### Density and volume per atom across crystals of space group P4mm that contain oxygen, as calculated

For 8 crystals of space group P4mm that contain oxygen, the density and volume per atom were calculated with PET-OMAD-S in UPET, and the table gathers the results. No calculation is behind the mean atomic mass. The formula of each crystal determines it.

```
crystal    density (g/cm³)  volume per atom (Å³)  mean atomic mass (u)
K3Nb2BiO9              5.4                 13.37                    44
WSO6                   5.4                 11.98                    39
WSeO6                  5.7                 13.01                    45
AgNbO3                 6.6                 12.43                    50
TiGeO3                 4.5                 12.51                    34
ZrPbSeO2               7.1                 19.14                    82
SrTiO3                 5.2                 11.79                    37
WTeO6                  5.9                 14.27                    51
```

Across the table, volumes per atom run from 11.79 Å³ for SrTiO3 to 19.14 Å³ for ZrPbSeO2. Where the mean atomic mass is higher, the volume per atom is usually larger too. The rule does not hold for every pair. WSO6 has a higher mean atomic mass than TiGeO3 (39 u against 34 u), yet a smaller volume per atom (11.98 Å³ against 12.51 Å³).